For 18 films with (110) faces, density of states near the Fermi level and maximum atomic spin moment as calculated with PBEsol using VASP 6.6.1.

```
crystal        crystal structure                    film  DOS within 0.2 eV of the Fermi level (states/eV per atom)  max. spin moment of an atom (μB)
Ni2Pt(110)                I4/mmm                   9.3 Å                                                       1.61                              0.74
Ni(110)                      fcc                  14.7 Å                                                       1.75                              0.75
Ni3Pt(110)                P4/mmm                   5.6 Å                                                       1.69                              0.78
NiPd(110)                 P4/mmm                   5.6 Å                                                       1.71                              0.90
CoPt2Mo(110)                   –  8 Å, Mo at the surface                                                       0.99                              1.07
Co2NiMo2(110)             I4/mmm                   5.5 Å                                                       1.43                              1.42
Co3Ni(110)                P4/mmm                   3.4 Å                                                       1.25                              1.81
CoNiPd2(110)                Pmm2                   8.5 Å                                                       1.21                              2.00
Fe(110)                      bcc                  17.7 Å                                                       1.04                              2.47
FeCo3(110)                  Pmmm                   8.0 Å                                                       1.07                              2.71
MnAl(110)                 P4/mmm                  11.6 Å                                                       0.69                              2.78
Fe3Ni(110)                 Fm-3m                   6.0 Å                                                       1.05                              2.79
FeCo2Ni(110)              P4/mmm                   3.5 Å                                                       1.35                              2.90
HfFeCo2(110)                   –  9 Å, Fe at the surface                                                       0.91                              2.91
MnGa(110)                 P4/mmm                  15.1 Å                                                       0.61                              3.04
MnCoNiPt(110)                  –  8 Å, Mn at the surface                                                       1.13                              3.68
MnNi2Ge(110)             Heusler                   8.1 Å                                                       0.63                              3.78
MnTe(110)              rock salt                   3.9 Å                                                       0.49                              4.18
```

Ni(110) has the highest density of states near the Fermi level (1.75 states/eV per atom), and MnTe(110) has the lowest density of states near the Fermi level (0.49 states/eV per atom). Where maximum atomic spin moment is larger, density of states near the Fermi level is mostly lower. Against the trend, FeCo2Ni(110) has a larger maximum atomic spin moment than CoPt2Mo(110), 2.90 μB against 1.07 μB, while its density of states near the Fermi level of 1.35 states/eV per atom is higher than the 0.99 states/eV per atom of CoPt2Mo(110). For the 5 crystals that contain manganese, the mean density of states near the Fermi level is 0.71 states/eV per atom, compared with 1.31 states/eV per atom for the rest.